For 11 crystals of space group Pmm2, the densities of states near the Fermi level were calculated with r2SCAN in GPAW 26.7.0. The results are given below. The crystal structures were relaxed with PBE before these calculations. The mean atomic mass is not a calculated result but follows directly from the formula.

```
crystal    DOS within 0.2 eV of the Fermi level (states/eV per atom)  mean atomic mass (u)
Si2GeC                                                          0.10                  35.2
Cu6SnSb                                                         0.21                  77.7
AlBSbP                                                          0.27                  47.6
Au6SnSb                                                         0.30                 177.8
Ta3NbSi4                                                        0.34                  93.5
Zr2HfTiN4                                                       0.36                  58.1
ZrTaSi2                                                         0.49                  82.1
ZrWS2                                                           0.51                  84.8
Al2CoNi                                                         0.54                  42.9
TiNbCu2                                                         0.68                  67.0
Co7W                                                            0.87                  74.5
```

Sorting by mean atomic mass does not produce any recognizable order in the density of states near the Fermi level.